### Density and mean nearest-neighbour distance of crystals of four elements

Calculated density and mean nearest-neighbour distance for 17 crystals of four elements. Method PBEsol, program unnamed. Note on mean atomic mass: derived from the formula only.

```
crystal       structure  mean atomic mass (u)  density (g/cm³)  mean nearest-neighbour distance (Å)
Ni4Pd3Pt4Si5         Pm                  92.2             11.3                                2.341
InCuAu2Sn2         Immm                 135.0             11.3                                2.768
Ni2PtRuGe4           Pm                  88.0             10.1                                2.406
CuHgPb2O4        P4/mmm                  92.8              9.5                                2.100
HfTiPb2O6          Pmm2                  73.7              9.1                                2.036
Al6Cu3IrRu4        Amm2                  67.8              8.6                                2.521
Fe6SiGeB            P-6                  49.6              7.7                                2.240
ZrHfSn2O6        P4/mmm                  60.3              7.2                                2.226
WMoSi2C4           P3m1                  48.0              7.0                                1.917
Si2SnPbC2          Imm2                  67.7              6.3                                2.079
Sr4NbRhO8          C2/m                  48.2              5.7                                2.111
AlGaInN3           P3m1                  42.3              5.7                                1.950
TiNbMo2Si8           Pm                  46.4              5.6                                2.547
Zn6Te3Se2S         P31m                  80.4              5.4                                2.438
Sr2NbSbO6          Pmm2                  48.6              4.8                                2.040
LiZr4CuS8         F-43m                  49.4              4.1                                2.368
MgCu2SnS4         I-42m                  49.8              4.1                                2.322
```

Similar mean atomic mass, different density: Fe6SiGeB (49.6 u, 7.7 g/cm³) and MgCu2SnS4 (49.8 u, 4.1 g/cm³). Where the mean atomic mass is higher, the density is mostly higher too. Exception: Zn6Te3Se2S has the higher mean atomic mass (80.4 u vs 49.6 u for Fe6SiGeB), but its density is lower (5.4 g/cm³ vs 7.7 g/cm³). Density of Zn6Te3Se2S is below that of Fe6SiGeB while its atoms are heavier. Explanation: more volume per atom, 24.5 Å³ for Zn6Te3Se2S and 10.7 Å³ for Fe6SiGeB. The 3 crystals that contain sulfur average 4.5 g/cm³ in density. The others average 7.8 g/cm³.